Listed below are 18 crystals of space group P4/mmm together with their mean nearest-neighbour distance, elastic constant C33 and transverse speed of sound. These values were obtained from PBEsol calculations in VASP 6.6.1.

```
crystal     mean nearest-neighbour distance (Å)  C33 (GPa)  transverse speed of sound (km/s)
CuAgCl2                                    2.63       81.3                             1.210
RbTlH2                                     2.93       68.6                             1.377
BaPbBi2                                    3.56       67.0                             1.404
CsZn4Sb2As                                 2.81       35.8                             1.508
LiSb                                       3.09       64.6                             1.692
Ta2Cu                                      2.57      254.6                             1.976
ZnNiPt2                                    2.63      252.8                             2.213
Nb2CuRu                                    2.71      243.2                             2.365
CuPt2W                                     2.68      335.7                             2.544
ZrZn2Ga                                    2.80      189.3                             3.136
Ba2TaSnO6                                  2.21      207.4                             3.243
Ba2NbFeO6                                  2.14      165.9                             3.707
ScAlP2                                     2.57      197.5                             4.211
SrTi2SnO6                                  2.11      333.3                             4.321
ZrSiC2                                     2.22      337.1                             5.004
Y2Sc5GaN8                                  2.22      388.4                             5.169
ScAl2InN4                                  2.14      363.2                             5.304
YSc5N6                                     2.22      405.9                             5.726
```

Of the crystals in the table, YSc5N6 has the highest transverse speed of sound, at 5.726 km/s, and CuAgCl2 has the lowest, at 1.210 km/s. In general, crystals with a higher elastic constant C33 also have a higher transverse speed of sound, although the relation is not strict. The tendency is not followed by Ta2Cu and Ba2NbFeO6. Here Ta2Cu has the higher elastic constant C33, 254.6 GPa compared with 165.9 GPa, while its transverse speed of sound of 1.976 km/s is lower than the value of 3.707 km/s for Ba2NbFeO6. The elastic constant C33 is nearly the same for CuPt2W and ZrSiC2 (335.7 GPa and 337.1 GPa), but their transverse speeds of sound differ clearly, at 2.544 km/s and 5.004 km/s. For the 3 crystals in the table that contain nitrogen, the mean transverse speed of sound amounts to 5.400 km/s. The remaining crystals average 2.661 km/s.